### Minimum optical phonon frequency and maximum zone-centre phonon frequency without LO shift in crystals of three elements, computed values

Using MACE 0.3.16 with MACE-MPA-0+D3(BJ), minimum optical phonon frequency and maximum zone-centre phonon frequency without LO shift were calculated for 14 crystals of three elements. The table gives the results. The mean atomic mass is not a calculated result. It follows directly from the formula.

```json
[
  {"crystal": "Hf3TiSe8", "structure": "P-4m2", "min. optical phonon at Γ (cm⁻¹)": -39.44, "max. phonon at Γ, no LO shift (cm⁻¹)": 230.98, "mean atomic mass (u)": 101},
  {"crystal": "WMo3S8", "structure": "Pmm2", "min. optical phonon at Γ (cm⁻¹)": 22.53, "max. phonon at Γ, no LO shift (cm⁻¹)": 484.50, "mean atomic mass (u)": 61},
  {"crystal": "NaTaSe3", "structure": "R3c", "min. optical phonon at Γ (cm⁻¹)": -34.07, "max. phonon at Γ, no LO shift (cm⁻¹)": 265.20, "mean atomic mass (u)": 88},
  {"crystal": "AlGa2P3", "structure": "P3m1", "min. optical phonon at Γ (cm⁻¹)": 48.01, "max. phonon at Γ, no LO shift (cm⁻¹)": 448.06, "mean atomic mass (u)": 43},
  {"crystal": "ZnGe3O7", "structure": "C2", "min. optical phonon at Γ (cm⁻¹)": -43.75, "max. phonon at Γ, no LO shift (cm⁻¹)": 845.90, "mean atomic mass (u)": 36},
  {"crystal": "Si3GeO8", "structure": "Cmmm", "min. optical phonon at Γ (cm⁻¹)": 211.43, "max. phonon at Γ, no LO shift (cm⁻¹)": 917.53, "mean atomic mass (u)": 24},
  {"crystal": "ScGaO3", "structure": "Pmn2_1", "min. optical phonon at Γ (cm⁻¹)": -79.15, "max. phonon at Γ, no LO shift (cm⁻¹)": 745.17, "mean atomic mass (u)": 33},
  {"crystal": "Si3CO8", "structure": "C2/m", "min. optical phonon at Γ (cm⁻¹)": -486.86, "max. phonon at Γ, no LO shift (cm⁻¹)": 993.80, "mean atomic mass (u)": 19},
  {"crystal": "Sb2Te2Se", "structure": "R-3m", "min. optical phonon at Γ (cm⁻¹)": 53.38, "max. phonon at Γ, no LO shift (cm⁻¹)": 179.63, "mean atomic mass (u)": 116},
  {"crystal": "In4Se3S", "structure": "Pm", "min. optical phonon at Γ (cm⁻¹)": 45.86, "max. phonon at Γ, no LO shift (cm⁻¹)": 267.85, "mean atomic mass (u)": 91},
  {"crystal": "Mo2TeSe3", "structure": "P3m1", "min. optical phonon at Γ (cm⁻¹)": 20.91, "max. phonon at Γ, no LO shift (cm⁻¹)": 329.27, "mean atomic mass (u)": 93},
  {"crystal": "SnSeS", "structure": "P2/m", "min. optical phonon at Γ (cm⁻¹)": 63.98, "max. phonon at Γ, no LO shift (cm⁻¹)": 291.27, "mean atomic mass (u)": 77},
  {"crystal": "ZrSnS4", "structure": "P2/m", "min. optical phonon at Γ (cm⁻¹)": 61.34, "max. phonon at Γ, no LO shift (cm⁻¹)": 323.05, "mean atomic mass (u)": 56},
  {"crystal": "W4MoS10", "structure": "Cm", "min. optical phonon at Γ (cm⁻¹)": 51.60, "max. phonon at Γ, no LO shift (cm⁻¹)": 458.18, "mean atomic mass (u)": 77}
]
```

Within this set, the maximum zone-centre phonon frequency without LO shift cannot be read off from the minimum optical phonon frequency. The minimum optical phonon frequency ranges from -486.86 cm⁻¹ for Si3CO8 to 211.43 cm⁻¹ for Si3GeO8. Phonon table: frequencies listed as negative are imaginary. An imaginary frequency shows that this form of the structure is not stable.